Density and elastic constant C13 for a set of crystals of space group P3m1

Table contents: density and elastic constant C13 of 6 crystals of space group P3m1, from PBE calculations performed with VASP.

```
crystal      density (g/cm³)  C13 (GPa)
Al4Sb3As                 4.0         25
BeCdSeS                  4.5         38
In2AsP                   5.0         27
ZnCd3Te2Se2              5.4         28
TiAlAg                   6.0         59
GdLuO3                   9.3         93
```

Crystals with a higher elastic constant C13 tend to have a higher density. Compared with In2AsP, BeCdSeS has a higher elastic constant C13 (38 GPa against 27 GPa), while its density is lower (4.5 g/cm³ against 5.0 g/cm³). The density of GdLuO3, 9.3 g/cm³, is the maximum of the set. The minimum, 4.0 g/cm³, belongs to Al4Sb3As.